### Comparison of crystals that contain zirconium by minimum direct gaps

The table lists the minimum direct gaps of 9 crystals that contain zirconium, calculated with TPSS in Quantum ESPRESSO. The crystal structures had been relaxed beforehand with PBE. Unlike the other columns, the mean atomic mass comes from the formula, not from the calculations.

```
crystal     structure  minimum direct gap (eV)  mean atomic mass (u)
ZrHf2TiS8        C222                     0.26                 62.71
KZrCuS3          Cmcm                     0.71                 48.34
ZrTi3O8          C222                     2.48                 30.23
Ba2ZrTiO6        Amm2                     3.32                 50.97
Ba2SrZr3O9      P-3m1                     3.59                 52.00
ZrO2         P4_2/nmc                     4.33                 41.07
ZrHfO4           Pmmn                     4.41                 55.62
ZrSiO4       I4_1/amd                     5.05                 30.55
Zr2HfO6            C2                     5.12                 50.77
```

Knowing the minimum direct gap of a crystal in this set says little about its mean atomic mass. The 3 crystals that contain titanium have a mean minimum direct gap of 2.02 eV, the others one of 3.87 eV. The minimum direct gap is 4.33 eV for ZrO2 and 4.41 eV for ZrHfO4, nearly equal, whereas the mean atomic mass is clearly different at 41.07 u and 55.62 u respectively.